The density, effective electron mass, volume per atom and minimum direct gap in this table belong to 17 crystals that contain scandium and result from calculations with MS2 in VASP.

```json
[
  {"crystal": "ScInN2", "structure": "R3m", "density (g/cm³)": 5.2, "electron mass (mₑ)": 0.18, "volume per atom (Å³)": 15.117, "minimum direct gap (eV)": 1.3},
  {"crystal": "ScAl2In2N5", "structure": "R3m", "density (g/cm³)": 5.0, "electron mass (mₑ)": 0.20, "volume per atom (Å³)": 13.264, "minimum direct gap (eV)": 1.2},
  {"crystal": "ScAl2Ga2N5", "structure": "R3m", "density (g/cm³)": 4.4, "electron mass (mₑ)": 0.23, "volume per atom (Å³)": 11.508, "minimum direct gap (eV)": 2.7},
  {"crystal": "YScAlN3", "structure": "C2/m", "density (g/cm³)": 4.8, "electron mass (mₑ)": 0.24, "volume per atom (Å³)": 11.725, "minimum direct gap (eV)": 0.8},
  {"crystal": "YSc3AlN5", "structure": "Cm", "density (g/cm³)": 4.6, "electron mass (mₑ)": 0.28, "volume per atom (Å³)": 11.528, "minimum direct gap (eV)": 1.6},
  {"crystal": "Y2ScAl2N5", "structure": "R3m", "density (g/cm³)": 4.1, "electron mass (mₑ)": 0.30, "volume per atom (Å³)": 14.182, "minimum direct gap (eV)": 2.7},
  {"crystal": "ScN", "structure": "P6_3/mmc", "density (g/cm³)": 3.6, "electron mass (mₑ)": 0.39, "volume per atom (Å³)": 13.545, "minimum direct gap (eV)": 1.5},
  {"crystal": "YScInN3", "structure": "Imm2", "density (g/cm³)": 6.2, "electron mass (mₑ)": 0.41, "volume per atom (Å³)": 12.892, "minimum direct gap (eV)": 1.9},
  {"crystal": "K2ScBO4", "structure": "F-43m", "density (g/cm³)": 2.7, "electron mass (mₑ)": 0.47, "volume per atom (Å³)": 15.277, "minimum direct gap (eV)": 3.3},
  {"crystal": "Sc2AlInO6", "structure": "R3", "density (g/cm³)": 4.9, "electron mass (mₑ)": 0.48, "volume per atom (Å³)": 11.086, "minimum direct gap (eV)": 4.2},
  {"crystal": "Sc3AlInN5", "structure": "R3m", "density (g/cm³)": 5.2, "electron mass (mₑ)": 0.48, "volume per atom (Å³)": 11.046, "minimum direct gap (eV)": 2.0},
  {"crystal": "Sc2InN3", "structure": "P-3m1", "density (g/cm³)": 5.8, "electron mass (mₑ)": 0.52, "volume per atom (Å³)": 11.838, "minimum direct gap (eV)": 2.4},
  {"crystal": "LaScO3", "structure": "P-6m2", "density (g/cm³)": 4.1, "electron mass (mₑ)": 0.54, "volume per atom (Å³)": 18.587, "minimum direct gap (eV)": 2.2},
  {"crystal": "ScAlP2", "structure": "P3m1", "density (g/cm³)": 2.4, "electron mass (mₑ)": 0.82, "volume per atom (Å³)": 23.356, "minimum direct gap (eV)": 2.1},
  {"crystal": "Sc2AlBiO6", "structure": "R3", "density (g/cm³)": 6.1, "electron mass (mₑ)": 0.84, "volume per atom (Å³)": 11.572, "minimum direct gap (eV)": 2.8},
  {"crystal": "Lu2YSc3O9", "structure": "P3m1", "density (g/cm³)": 6.6, "electron mass (mₑ)": 1.38, "volume per atom (Å³)": 11.987, "minimum direct gap (eV)": 4.2},
  {"crystal": "Sc2O3", "structure": "R-3c", "density (g/cm³)": 3.9, "electron mass (mₑ)": 1.72, "volume per atom (Å³)": 11.842, "minimum direct gap (eV)": 4.7}
]
```

As the minimum direct gap rises, the effective electron mass tends to rise too. ScAl2Ga2N5 and YScInN3 go against the tendency. The minimum direct gap of ScAl2Ga2N5 is larger (2.7 eV, compared with 1.9 eV), and still its effective electron mass is smaller: 0.23 mₑ compared with 0.41 mₑ. Averaged over the 10 crystals that contain nitrogen, the effective electron mass comes to 0.32 mₑ. The other crystals give a mean of 0.89 mₑ. Of all entries, Sc2O3 shows the largest effective electron mass (1.72 mₑ) and ScInN2 the smallest (0.18 mₑ).